Worked example: mean nearest-neighbour distance, formation energy and maximum zone-centre phonon frequency without LO shift of crystals that contain mercury

The table below lists the mean nearest-neighbour distance, formation energy and maximum zone-centre phonon frequency without LO shift of 16 crystals that contain mercury, all calculated with PBE in VASP 6.6.1.

```
crystal        structure  mean nearest-neighbour distance (Å)  formation energy (eV/atom)  max. phonon at Γ, no LO shift (cm⁻¹)
Sr3Hg              Fm-3m                               3.7488                     −0.0742                                   110
ZnHg2S3             P3m1                               2.4715                     −0.3151                                   300
HgPbTeS             P3m1                               2.8069                     −0.1519                                   171
MgHg2N2           I4/mcm                               2.3263                      1.2297                                   602
MgHgF4              Cmmm                               2.0742                     −2.4211                                   456
HgPbSe2             P3m1                               2.7801                     −0.2762                                   156
Ca2Hg2SbAs          P4mm                               2.8510                     −0.5389                                   200
Hg2Sn       antifluorite                               3.0722                      0.0720                                    73
ScAuHg2          Heusler                               2.9820                     −0.3186                                   157
KHgSb           P6_3/mmc                               3.1726                     −0.3682                                   120
HgRu3C             Pm-3m                               2.2226                      0.3828                                   437
Hg3SeS2             P3m1                               2.6136                     −0.1430                                   253
Mg4HgTe5            Imm2                               2.8224                     −0.7267                                   260
ZnHgTeS             P3m1                               2.4983                     −0.3307                                   270
HgSnPN              P3m1                               2.2590                      0.4913                                   545
ZnHgSe2           P6_3mc                               2.5490                     −0.4187                                   214
```

The highest maximum zone-centre phonon frequency without LO shift in the table is that of MgHg2N2, at 602 cm⁻¹. At the other end stands Hg2Sn, with 73 cm⁻¹. Here the mean nearest-neighbour distance and the maximum zone-centre phonon frequency without LO shift tend to move in opposite directions. Check Ca2Hg2SbAs and HgPbSe2 for yourself. Ca2Hg2SbAs has the larger mean nearest-neighbour distance (2.8510 Å, against 2.7801 Å for HgPbSe2), yet its maximum zone-centre phonon frequency without LO shift (200 cm⁻¹) is higher than that of HgPbSe2 (156 cm⁻¹). Averaged over the 3 crystals that contain magnesium, the maximum zone-centre phonon frequency without LO shift is 439 cm⁻¹, against 231 cm⁻¹ for the remaining crystals.